The maximum shift of a host atom and gap between filled and empty levels in this table rest on calculations with rev-vdW-DF2 in VASP and cover 14 oxygen interstitials.

| crystal | crystal structure | defect | max. shift of a host atom (Å) | gap between filled and empty levels (eV) |
|---|---|---|---|---|
| Mo4Te5S3 | P3m1 | O interstitial, cell of 37 atoms | 1.7 | 0.02 |
| MoS2 | P6_3/mmc | O interstitial, cell of 25 atoms | 0.3 | 0.73 |
| Mo2Te3Se | P-3m1 | O interstitial, cell of 37 atoms | 0.1 | 0.13 |
| PdSeS | Pca2_1 | O interstitial, cell of 25 atoms | 0.5 | 0.00 |
| ZrHfS4 | P-3m1 | O interstitial, cell of 25 atoms | 0.9 | 0.82 |
| WS2 | P6_3/mmc | O interstitial, cell of 25 atoms | 0.3 | 0.86 |
| Mg2H2O3 | P-3m1 | O interstitial, cell of 29 atoms | 1.0 | 4.11 |
| GeSnO2 | P4/nmm | O interstitial, cell of 33 atoms | 0.3 | 1.28 |
| BN | Fmm2 | O interstitial, cell of 25 atoms | 0.2 | 2.95 |
| ZrHfSn2Se4S4 | P3m1 | O interstitial, cell of 37 atoms | 0.7 | 0.46 |
| Zr2HfS6 | P-3m1 | O interstitial, cell of 37 atoms | 0.9 | 0.53 |
| AlBN2 | Cm | O interstitial, cell of 33 atoms | 0.7 | 2.19 |
| ReNCl4 | I4 | O interstitial, cell of 25 atoms | 1.0 | 0.72 |
| C | P6_3/mmc | O interstitial, cell of 37 atoms | 0.2 | 0.00 |

With gaps between filled and empty levels of 0.73 eV and 0.72 eV, the O interstitial in MoS2 and the O interstitial in ReNCl4 are close in gap between filled and empty levels. Their maximum shifts of a host atom, 0.3 Å and 1.0 Å, are not. The gap between filled and empty levels and the maximum shift of a host atom show no clear relation in this table. The mean gap between filled and empty levels is 1.95 eV for the 3 crystals that contain nitrogen and 0.81 eV for all other entries.